**Point defects in crystals that contain arsenic and their change in volume per atom and distance to the site's neighbours**

For this table we took 10 point defects in crystals that contain arsenic and ran PBEsol calculations in VASP to get their change in volume per atom and distance to the site's neighbours.

```
crystal,crystal structure,defect,change in volume (%),mean distance to neighbours (Å)
Ga5SbAs4,R3m,"Si-doped, cell of 30 atoms",0.418,2.428
Al3GaSb3As,R3m,16.7% Sn,0.126,2.634
Ga3In3As5P,Pmm2,20% S,0.464,2.553
MoAs2,C2/m,16.7% Ta,1.182,2.806
CdAs2,I4_122,"25% Ge, +1% biaxial strain in the (001) plane",-0.918,2.574
NbAs2,C2/m,12.5% Si,-1.044,2.650
InAs,zinc blende,"Mg-doped, cell of 32 atoms",-0.445,2.596
In2AsP,Pm,"Si-doped, cell of 24 atoms",-1.644,2.369
Al2In2AsN3,Pm,"Ge-doped, cell of 32 atoms",-0.271,2.495
SrCd2As2,P-3m1,"Cu-doped, cell of 30 atoms",-1.429,2.653
```

Put side by side, change in volume per atom and distance to the site's neighbours showed no clear relation for these crystals. Looking down the change in volume per atom column, MoAs2 with 16.7% Ta came out on top with 1.182 %, while Si-doped In2AsP was at the other end with -1.644 %. The 3 crystals that contain gallium had a mean change in volume per atom of 0.336 %, compared with -0.653 % for the others.